## A table of mean nearest-neighbour distance and net spin moment per atom for films with (001) faces

Using the unnamed code with PBE, we calculated the mean nearest-neighbour distance and net spin moment per atom of 12 films with (001) faces. The results are tabulated here.

| crystal | crystal structure | film | mean nearest-neighbour distance (Å) | net moment per atom (μB) |
|---|---|---|---|---|
| Mn2Fe5Ni7(001) | – | 9 Å, Mn at the surface | 2.46 | 1.9 |
| Cr3Te4(001) | C2/m | 12.3 Å | 2.67 | 1.4 |
| MnCrAlSb(001) | P2_1 | 9.9 Å | 2.59 | 1.2 |
| MnTe2(001) | Fd-3m | 10.9 Å | 2.65 | 1.0 |
| Mn2SiGe(001) | P2_1 | 9.2 Å | 2.35 | 0.9 |
| Cr2NiTe4(001) | C2/m | 11.9 Å | 2.62 | 0.8 |
| MnMoO4(001) | P2/c | 7.5 Å | 1.84 | 0.8 |
| Mn2Ru3(001) | Immm | 19.9 Å | 2.58 | 0.6 |
| SrRuO3(001) | Pnma | 11.2 Å | 2.06 | 0.4 |
| Ti2MnTe6(001) | – | 8 Å, Ti at the surface | 2.69 | 0.3 |
| Ti3Se2S(001) | – | 9 Å, S at the surface | 2.51 | 0.3 |
| Ti3BSe2(001) | – | 9 Å, B at the surface | 2.41 | 0.1 |

We find the smallest net spin moment per atom for Ti3BSe2(001), 0.1 μB, and the largest for Mn2Fe5Ni7(001), 1.9 μB. In this set, net spin moment per atom and mean nearest-neighbour distance appear unrelated.